The following 12 crystals of space group R-3m that contain selenium were calculated with vdW-DF-cx, using SIESTA. For each crystal the table shows the formation energy and mean nearest-neighbour distance.

```
crystal   formation energy (eV/atom)  mean nearest-neighbour distance (Å)
GaCuSe2                       -0.164                                2.369
MgZnSe2                       -0.904                                2.700
Ga2Te2Se                      -0.261                                2.766
MgCdSe2                       -0.935                                2.785
MgHgSe2                       -0.757                                2.796
Sc2Te2Se                      -1.427                                2.829
LiBiSe2                       -0.798                                2.854
Sb2Se3                        -0.297                                2.872
AgBiSe2                       -0.271                                2.878
NaBiSe2                       -0.807                                2.991
TlBiSe2                       -0.486                                3.049
Bi2Te2Se                      -0.328                                3.083
```

For this set of crystals, the mean nearest-neighbour distance does not follow the formation energy in any obvious way. Down the group, the mean nearest-neighbour distance rises steadily: MgZnSe2 2.700 Å, MgCdSe2 2.785 Å, MgHgSe2 2.796 Å.